Density of states near the Fermi level, degree of spin polarisation near the Fermi level and maximum atomic spin moment for a set of crystals of space group Pmm2 that contain platinum

We calculated the density of states near the Fermi level, degree of spin polarisation near the Fermi level and maximum atomic spin moment of 8 crystals of space group Pmm2 that contain platinum with LDA. The runs were done in SIESTA. The table shows the results. Relaxation of the structures was done earlier, with PBEsol.

```
crystal      DOS within 0.2 eV of the Fermi level (states/eV per atom)  degree of spin polarisation (%)  max. spin moment of an atom (μB)
CoNi6Pt                                                            1.5                             74.8                             1.757
FeNi6Pt                                                            1.3                             68.4                             2.860
Mn2CoNi4Pt                                                         1.3                             28.5                             3.025
Mn2FeNi4Pt                                                         1.3                             24.0                             3.033
Fe2Ni2PdPt3                                                        1.0                             53.6                             3.121
MnNi6Pt                                                            1.5                             46.1                             3.208
MnNi2Pt                                                            1.3                              6.3                             3.325
Mn2Ni4PdPt                                                         1.1                             14.4                             3.437
```

The maximum atomic spin moment ranges from 1.757 μB for CoNi6Pt to 3.437 μB for Mn2Ni4PdPt. The maximum atomic spin moment and the degree of spin polarisation near the Fermi level tend to move in opposite directions. A larger maximum atomic spin moment mostly goes with a lower degree of spin polarisation near the Fermi level. One exception is Fe2Ni2PdPt3. It has a larger maximum atomic spin moment than Mn2CoNi4Pt (3.121 μB against 3.025 μB), but a higher degree of spin polarisation near the Fermi level (53.6 % against 28.5 %).